CP2K 2026.2 calculations with LDA give the maximum atomic spin moment and maximum gap near the Fermi level listed here for 12 point defects in crystals that contain oxygen. Atomic positions and cells were first relaxed with PBE.

```
crystal   crystal structure                               defect  max. spin moment of an atom (μB)  max. gap near the Fermi level (eV)
TiMnO3                  R-3           Sb-doped, cell of 40 atoms                             4.597                                0.49
NiSb2O4            P4_2/mbc     O interstitial, cell of 29 atoms                             1.529                                0.32
PbTiO3                 I4/m                                25% V                             0.998                                1.65
AlInO3                 Imma                              16.7% N                             0.871                                0.33
SiGe3O8                P2/m                              6.25% N                             0.839                                0.84
Sc2O3                  R-3c                             6.25% Pb                             0.361                                2.11
VAlO4                P6_3mc           Pb-doped, cell of 36 atoms                             0.342                                2.44
Mg2SiO4              spinel         Mg vacancy, cell of 55 atoms                             0.244                                4.49
LaYAl2O6               Imm2           Hg-doped, cell of 40 atoms                             0.178                                3.37
Y2O3                   R-3c           Hg-doped, cell of 30 atoms                             0.147                                2.62
PbO                       –  Pb vacancy, sheet, cell of 35 atoms                             0.145                                2.47
ScGaO3                  R3c           Cd-doped, cell of 40 atoms                             0.110                                2.98
```

The maximum atomic spin moment and the maximum gap near the Fermi level tend to move in opposite directions: a larger maximum atomic spin moment mostly comes with a smaller maximum gap near the Fermi level. The trend fails for the Mg vacancy in Mg2SiO4 against the Pb vacancy in PbO. Maximum atomic spin moment: 0.244 μB and 0.145 μB. Maximum gap near the Fermi level: 4.49 eV and 2.47 eV. So the Mg vacancy in Mg2SiO4 has the larger maximum atomic spin moment, yet its maximum gap near the Fermi level is larger.